### Crystals of space group P4_2/mnm: minimum optical phonon frequency, maximum zone-centre phonon frequency without LO shift and lattice parameter a

Unnamed-code calculations with HSE06 supplied the minimum optical phonon frequency, maximum zone-centre phonon frequency without LO shift and lattice parameter a of the 8 crystals of space group P4_2/mnm tabulated below.

```
crystal,min. optical phonon at Γ (cm⁻¹),"max. phonon at Γ, no LO shift (cm⁻¹)",a (Å)
VO2,-201,817.4,4.525
TiS2,-73,413.4,5.849
TiSe2,-67,331.5,6.171
TiO2,76,828.8,4.581
TaO2,86,705.8,4.958
ZrO2,129,786.6,4.854
MoO2,172,587.9,4.622
BeO,193,999.9,4.597
```

In most cases, a crystal whose lattice parameter a is larger has a lower maximum zone-centre phonon frequency without LO shift. Against the trend, BeO combines a larger lattice parameter a than VO2 (4.597 Å versus 4.525 Å) with a higher maximum zone-centre phonon frequency without LO shift (999.9 cm⁻¹ versus 817.4 cm⁻¹). The lattice parameter a ranges from 4.525 Å for VO2 to 6.171 Å for TiSe2. A mean lattice parameter a of 5.534 Å holds for the 3 crystals that contain titanium. For the remaining crystals it is 4.711 Å. Similar lattice parameter a does not imply similar maximum zone-centre phonon frequency without LO shift: MoO2 (4.622 Å, 587.9 cm⁻¹) and BeO (4.597 Å, 999.9 cm⁻¹) show this.

In the phonon table, a negative frequency denotes an imaginary mode. Such a mode shows that the structure is not stable in this form.